Calculations with LDA, run in VASP 6.6.1, provide the volume per atom, formation energy and minimum direct gap of the 13 crystals that contain tin listed below.

\begin{tabular}{lrrr}
\hline
crystal & volume per atom (Å³) & formation energy (eV/atom) & minimum direct gap (eV) \\
\hline
Hf3SnO8 (P-4m2) & 10.7 & -3.46 & 2.76 \\
Hf4TiSi2SnO16 (P-4m2) & 11.3 & -3.38 & 3.76 \\
BaSrTiSnO6 (Pmm2) & 12.7 & -3.08 & 3.15 \\
Sc2GeSnO7 (Cm) & 12.9 & -2.83 & 3.66 \\
Si3SnO8 (R3m) & 19.2 & -2.65 & 3.23 \\
SnSiO4 (C2) & 17.3 & -2.32 & 2.99 \\
TiMn2SnO6 (R3) & 10.6 & -2.16 & 0.46 \\
BaSn3Pb2O9 (P4/mmm) & 13.4 & -2.05 & 1.82 \\
ZnSnO3 (C2/m) & 11.9 & -1.88 & 0.95 \\
SrSnS2 (P2\_1/c) & 24.6 & -1.44 & 1.17 \\
Cs2SnPbI6 (P4/m) & 44.1 & -1.27 & 0.57 \\
HfSnS3 (Pnma) & 22.0 & -1.25 & 0.68 \\
PbSnS2 (R3m) & 30.3 & -0.35 & 1.45 \\
\hline
\end{tabular}

The volume per atom is largest for Cs2SnPbI6, with 44.1 Å³, and smallest for TiMn2SnO6, with 10.6 Å³. A higher formation energy is usually accompanied by a larger volume per atom in this table. An exception is TiMn2SnO6 compared with BaSrTiSnO6. Its formation energy is higher: -2.16 eV/atom versus -3.08 eV/atom. Its volume per atom is smaller: 10.6 Å³ versus 12.7 Å³. For Cs2SnPbI6 the formation energy is -1.27 eV/atom and for HfSnS3 it is -1.25 eV/atom, nearly the same value, but the volume per atom is 44.1 Å³ for the former and 22.0 Å³ for the latter. Because LDA generally underestimates volumes slightly, the resulting densities are usually a little too high. The calculations say nothing about whether all of these crystals can be prepared, and some of them have so far existed only on paper.